For 10 crystals that contain bromine, I calculated band gaps with HSE06@PBE in GPAW 26.7.0, and the table collects them. The crystal structures had been relaxed with PBE before these calculations. Mean atomic mass in the table comes from the formula, not from the calculations.

| crystal | structure | mean atomic mass (u) | band gap (eV) |
|---|---|---|---|
| Tl4Br3Cl | Cmmm | 136.59 | 2.638 |
| Mg2PBr | R3m | 39.87 | 1.200 |
| K3BrCl2 | P-6m2 | 44.68 | 5.429 |
| Li2AgBr3 | C2/m | 60.24 | 3.885 |
| RbPb2PBr2 | P-6m2 | 115.11 | 0.581 |
| Mg4As2BrCl | P2/m | 45.30 | 1.387 |
| KCaIBr2 | Pmma | 73.18 | 4.209 |
| Na4P3Br3 | Imm2 | 42.46 | 2.426 |
| CsRbBr2 | R-3m | 94.55 | 5.304 |
| BaBrF | P4/nmm | 78.74 | 6.049 |

BaBrF has the largest band gap here (6.049 eV), and RbPb2PBr2 the smallest (0.581 eV). Band gap and mean atomic mass show no clear relation here. Averaged over the 3 crystals that contain phosphorus, the band gap is 1.402 eV, compared with 4.129 eV for the rest.